The table lists the formation energy and maximum zone-centre phonon frequency without LO shift of 17 crystals of space group P-6m2, all calculated with PET-OMat-S in UPET 0.3.1.

| crystal | formation energy (eV/atom) | max. phonon at Γ, no LO shift (cm⁻¹) |
|---|---|---|
| Na6SiTe | -0.27 | 226.7 |
| VIn2CS | 0.18 | 535.4 |
| Cr2AsP | -0.27 | 299.1 |
| Cd3BiAs2N | 0.29 | 337.4 |
| LiY2ZnIn2 | -0.41 | 389.6 |
| CoNi2Cu | 0.02 | 291.9 |
| Cd2BiBr | -0.19 | 94.3 |
| InB3N4 | 0.56 | 1227.5 |
| ZrCo6PtGe5 | -0.25 | 346.2 |
| ScIn3C3 | 0.93 | 508.4 |
| Li6AsN | -0.44 | 587.3 |
| V6BiSb | 0.05 | 278.1 |
| V3Pt2Re3 | -0.24 | 243.5 |
| In2Ni2AgAu | 0.08 | 193.5 |
| Al2NiCu | -0.31 | 341.4 |
| NbW2C3 | -0.05 | 722.9 |
| MgZrHg6 | -0.04 | 173.0 |

ScIn3C3 has the highest formation energy in the table, 0.93 eV/atom, and Li6AsN has the lowest, at -0.44 eV/atom. Sorting by maximum zone-centre phonon frequency without LO shift leaves the formation energy without a recognisable pattern. With almost equal maximum zone-centre phonon frequencies without LO shift (337.4 cm⁻¹ and 341.4 cm⁻¹), Cd3BiAs2N and Al2NiCu still differ clearly in formation energy, at 0.29 eV/atom and -0.31 eV/atom. Averaged over the 3 crystals that contain carbon, the formation energy is 0.35 eV/atom. For the remaining crystals it is -0.10 eV/atom.